This table holds density of states near the Fermi level and Fermi velocity for 7 crystals of three elements. The values come from LDA calculations run in Quantum ESPRESSO. The geometries were taken from an earlier relaxation with r2SCAN. The mean atomic mass needs no calculation, since the formula already fixes it.

```
crystal           DOS within 0.2 eV of the Fermi level (states/eV per atom)  mean Fermi velocity (×10⁵ m/s)  mean atomic mass (u)
FePdTe2 (P-3m1)                                                        1.35                             2.6                104.37
Li2InAg (F-43m)                                                        0.33                            10.2                 59.14
TiTaC2 (P4/mmm)                                                        0.30                             6.8                 63.21
VO2F (P4/mmm)                                                          0.29                             3.0                 25.48
ZrTaC2 (P4/mmm)                                                        0.29                             7.4                 74.05
HfTaC2 (P4/mmm)                                                        0.27                             7.9                 95.87
ZrHfSi2 (P4/mmm)                                                       0.25                             3.8                 81.47
```

Li2InAg tops the table in Fermi velocity with 10.2 ×10⁵ m/s, while FePdTe2 comes last with 2.6 ×10⁵ m/s. For these crystals, the mean atomic mass and the Fermi velocity show no evident connection. Replacing one element by its heavier group neighbours, as in TiTaC2 6.8 ×10⁵ m/s, ZrTaC2 7.4 ×10⁵ m/s, HfTaC2 7.9 ×10⁵ m/s, increases the Fermi velocity each time. Averaged over the 3 crystals that contain tantalum, the Fermi velocity is 7.4 ×10⁵ m/s, against 4.9 ×10⁵ m/s for the rest.